Below are 14 point defects in crystals that contain germanium. For each one the table gives the maximum gap near the Fermi level, defect formation energy and maximum shift of a host atom, as calculated with r2SCAN in the unnamed plane-wave code.

```
crystal	crystal structure	defect	max. gap near the Fermi level (eV)	defect formation energy (eV)	max. shift of a host atom (Å)
SiGe2SnO8	C2/m	O vacancy (next to 2 Ge and 1 Si), cell of 35 atoms	2.4	4.78	0.454
GeS	–	S-on-Ge antisite, sheet, cell of 32 atoms	1.7	1.19	0.638
SiGe	R-3m	Si-on-Ge antisite, cell of 64 atoms	0.6	0.02	0.036
TiPtGe	R3m	Pt-on-Ge antisite, −0.5% biaxial strain in the (111) plane, cell of 24 atoms	0.4	2.34	0.171
GeSn3O8	Cmmm	Ge-on-Sn antisite (site 1 of 2), cell of 48 atoms	1.6	0.62	0.123
SiGe9	I-4	Ge-on-Si antisite, cell of 40 atoms	0.5	-0.03	0.041
ZrSi2Ge2SnN8	Pm	Zr-on-Si antisite (site 2 of 2), cell of 28 atoms	2.3	0.29	0.417
InAgGeSe4	I-4	Ag vacancy, cell of 34 atoms	1.4	1.31	0.173
Si3Ge2SnN8	Pm	Sn interstitial, cell of 43 atoms	2.0	4.35	2.346
CaGe2O5	P-1	O vacancy (site 2 of 5), cell of 31 atoms	2.8	4.00	0.258
Ti2SiGeO8	C2	O vacancy (site 1 of 4), cell of 23 atoms	3.6	3.87	0.737
Si9Ge	Cm	Ge interstitial, cell of 31 atoms	0.7	4.49	0.199
CdAg2GeTe4	I-4	Ag vacancy (site 1 of 2), cell of 31 atoms	0.5	0.66	0.277
Si2GeO6	C2	Cu interstitial, cell of 37 atoms	1.6	3.44	0.719
```

On the whole, maximum shift of a host atom and maximum gap near the Fermi level go together here: where the maximum shift of a host atom is larger, the maximum gap near the Fermi level is usually larger too. Exceptions exist. For the Ag vacancy in CdAg2GeTe4, the maximum shift of a host atom is 0.277 Å and the maximum gap near the Fermi level 0.5 eV, for the Ge-on-Sn antisite in GeSn3O8 they are 0.123 Å and 1.6 eV, so the maximum shift of a host atom of the Ag vacancy in CdAg2GeTe4 is larger while its maximum gap near the Fermi level is smaller. Likewise, the maximum shift of a host atom of the Cu interstitial in Si2GeO6 (0.719 Å) is larger than that of the O vacancy in CaGe2O5 (0.258 Å), yet the maximum gap near the Fermi level of the Cu interstitial in Si2GeO6 is smaller, at 1.6 eV against 2.8 eV. Of the crystals listed, 5 contain oxygen. Their mean maximum gap near the Fermi level is 2.4 eV, while the others have a mean of 1.1 eV. These are neutral defects, and each energy assumes atoms are exchanged with the pure elements.